The table lists 10 films that contain niobium together with their density of states near the Fermi level and work function. All values were calculated with LDA in Quantum ESPRESSO 7.5. These results rest on structures relaxed with PBEsol, which is another method than the one used here.

| crystal | crystal structure | film | DOS within 0.2 eV of the Fermi level (states/eV per atom) | work function (eV) |
|---|---|---|---|---|
| NbPt2(001) | Immm | 8.5 Å | 1.09 | 5.552 |
| Nb3V2W3Si6Ge4(100) | – | 12 Å, V at the surface | 0.68 | 4.263 |
| NbWSi2As2(100) | – | 8 Å, As at the surface | 0.52 | 4.954 |
| Hf2NbC3(001) | – | 14 Å, Nb at the surface | 0.20 | 4.081 |
| NbAl2(001) | – | 12 Å, Nb at the surface | 0.86 | 5.209 |
| NbSi2(0001) | P6_222 | 4.4 Å | 0.77 | 4.549 |
| NbVSi4(0001) | – | 8 Å, Nb at the surface | 0.77 | 3.947 |
| Hf2Nb3W3Si6Ge4(100) | – | 12 Å, Hf at the surface | 0.56 | 3.470 |
| Nb2Te3(100) | C2/m | 12.4 Å | 0.50 | 4.755 |
| Zr5Ti3Nb2(100) | – | 8 Å, Nb at the surface | 1.38 | 3.716 |

For the density of states near the Fermi level, the two ends of the range are Zr5Ti3Nb2(100) and Hf2NbC3(001). Zr5Ti3Nb2(100) sits at the top with 1.38 states/eV per atom, and Hf2NbC3(001) sits at the bottom with 0.20 states/eV per atom. We find no clear trend connecting density of states near the Fermi level and work function for these crystals.